## Notes on crystals of four elements: formation energy, mean nearest-neighbour distance and shear modulus

We consider 12 crystals of four elements. Their formation energy, mean nearest-neighbour distance and shear modulus were computed in VASP 6.6.1 at the LDA level and are listed below.

```
crystal,structure,formation energy (eV/atom),mean nearest-neighbour distance (Å),shear modulus (GPa)
Sr2TiMnO6,P4/mmm,-3.1163,2.0391,127
Ba2TaFeO6,P4/mmm,-2.9287,2.1213,97
YSc2AlN4,Pmmm,-1.9522,2.1566,147
YScAlN3,P3m1,-1.8561,2.1936,131
K2SnBi2S6,P-31m,-0.7677,2.7228,18
Al2GaIn3N6,P31m,-0.7145,1.9465,77
Cd4TeSe2S,Pm,-0.5101,2.5809,16
Al3Ga3As5P,P3m1,-0.4085,2.4138,44
CdHgSeS,R3m,-0.3944,2.5451,16
AlGa4As3P2,R3m,-0.3782,2.3828,48
GaInAg2Te4,Fmm2,-0.1923,2.6686,16
Al2InBSb4,Pm,0.1231,2.4844,32
```

- Of the crystals listed, 3 contain nitrogen. Their mean shear modulus is 118 GPa. The mean for the remainder is 46 GPa.
- On the whole, the shear modulus is lower where the mean nearest-neighbour distance is larger. This is a tendency, not a law.
- YSc2AlN4 is an exception. Its mean nearest-neighbour distance is larger than that of Al2GaIn3N6 (2.1566 Å against 1.9465 Å). Yet its shear modulus, 147 GPa, is higher than that of Al2GaIn3N6, 77 GPa.
- The same holds for YScAlN3 and Ba2TaFeO6. The mean nearest-neighbour distance of YScAlN3 is 2.1936 Å, and that of Ba2TaFeO6 is 2.1213 Å. Thus YScAlN3 has the larger mean nearest-neighbour distance. Its shear modulus of 131 GPa is nevertheless higher than the 97 GPa of Ba2TaFeO6.